Calculated band gap and ionisation energy for single layers

The table lists the band gap and ionisation energy of 6 single layers. All values were calculated with MS2 in GPAW. Relaxation of the structures was done beforehand, with r2SCAN+D3(BJ).

| crystal | band gap (eV) | ionisation energy (eV) |
|---|---|---|
| AuBr | 2.145 | 5.331 |
| GaSe | 2.526 | 6.019 |
| SnSe2 | 1.122 | 6.226 |
| HfS2 | 1.569 | 6.672 |
| ZrHfSn2S8 | 1.676 | 6.907 |
| CdBr2 | 3.886 | 7.473 |

Of all entries, the band gap of CdBr2 is largest (3.886 eV). That of SnSe2 is smallest (1.122 eV). No clear tendency links the ionisation energy to the band gap in these data.